Results for crystals that contain sulfur: volume per atom, birefringence and refractive index

The table below lists the volume per atom, birefringence and refractive index of 7 crystals that contain sulfur, all calculated with r2SCAN in the unnamed plane-wave code.

```
crystal      structure  volume per atom (Å³)  birefringence, extraordinary less ordinary index  long-wavelength refractive index
AlAgS2        P6_3/mmc                 19.66                                              0.25                               2.5
Zn2SeS           I-42d                 21.09                                              0.00                               2.4
TaCu3S4          P-43m                 20.72                                              0.00                               2.4
BeS        zinc blende                 14.43                                              0.00                               2.2
LiTaCu2S4        P-42m                 22.82                                             −0.41                               2.1
RbLaS2            R-3m                 30.90                                             −0.23                               2.1
SrS          rock salt                 27.58                                              0.00                               2.1
```

The volume per atom ranges from 14.43 Å³ for BeS up to 30.90 Å³ for RbLaS2. If you sort the table by refractive index, you will find that a higher refractive index generally means a smaller volume per atom. Zn2SeS and BeS are an example that does not fit. Although the refractive index of Zn2SeS is higher (2.4, versus 2.2 for BeS), its volume per atom is larger (21.09 Å³, versus 14.43 Å³).